Here we give calculated effective electron mass and effective hole mass for 10 sheets that contain tellurium. All values come from LDA runs in CP2K. Before these calculations, the crystal structures were relaxed with r2SCAN+D3(BJ).

| crystal | form | electron mass (mₑ) | hole mass (mₑ) |
|---|---|---|---|
| Bi2Te3 | 3 layers | 0.076 | 1.0 |
| Bi3SbTe6 | single layer | 0.088 | 0.4 |
| GeBiTe3 | 2 layers | 0.091 | 0.5 |
| BiSb5Te9 | single layer | 0.091 | 0.5 |
| BiSbTe2Se | single layer | 0.104 | 0.5 |
| Ga2TeSe | 3 layers | 0.132 | 1.6 |
| In4TeSeS2 | single layer | 0.194 | 0.2 |
| GaTe | single layer | 0.283 | 0.3 |
| Mo2TeS3 | 2 layers | 0.644 | 1.4 |
| MoTeS | single layer | 0.662 | 2.9 |

Comparing effective electron mass with effective hole mass across the table reveals no clear pattern. The largest effective electron mass in the table belongs to MoTeS (0.662 mₑ), the smallest to Bi2Te3 (0.076 mₑ).